**Crystals of space group P4/mmm: Debye temperature and Young's modulus**

The table gives calculated values for 19 crystals of space group P4/mmm. It shows the Debye temperature and Young's modulus. We used PBEsol in VASP for all of them.

| crystal | elastic Debye temperature (K) | Young's modulus (GPa) |
|---|---|---|
| TiTaGe2 | 317.6 | 145 |
| CrIr | 496.0 | 491 |
| BaZrSeO2 | 401.4 | 156 |
| Sc2SN | 695.5 | 252 |
| ZnCuO2 | 449.2 | 155 |
| LiScPd2 | 329.8 | 115 |
| ZnAlRh2 | 468.3 | 269 |
| Y2BiAs | 266.7 | 104 |
| Ga2CoIr | 316.7 | 169 |
| BaPbSe2 | 194.9 | 58 |
| HfNbGe2 | 305.3 | 146 |
| SrCaO2 | 525.3 | 166 |
| Sn2TeSe | 226.7 | 72 |
| SiGePb6O2 | 177.0 | 60 |
| TaAl3Ni2 | 467.1 | 225 |
| Ba2TeSe | 192.5 | 50 |
| Hf3Pd5 | 271.6 | 154 |
| ZrMoCN | 697.0 | 443 |
| SnPbF4 | 243.6 | 63 |

- The Debye temperature and the Young's modulus tend to rise together. A crystal with a higher Debye temperature usually has a higher Young's modulus too.
- Compare ZnCuO2 with Ga2CoIr. The Debye temperature is higher for ZnCuO2 (449.2 K) than for Ga2CoIr (316.7 K). But the Young's modulus of ZnCuO2 (155 GPa) is lower than that of Ga2CoIr (169 GPa).
- LiScPd2 and Hf3Pd5 do not follow the trend either. The Young's modulus of LiScPd2 (115 GPa) is lower than the Young's modulus of Hf3Pd5 (154 GPa). This is even though the Debye temperature of LiScPd2 (329.8 K) is higher than that of Hf3Pd5 (271.6 K).
- The Debye temperature is highest for ZrMoCN, at 697.0 K. It is lowest for SiGePb6O2, at 177.0 K.

Not all of these crystals may be possible to make. Calculations like these cannot tell. Some exist only on paper.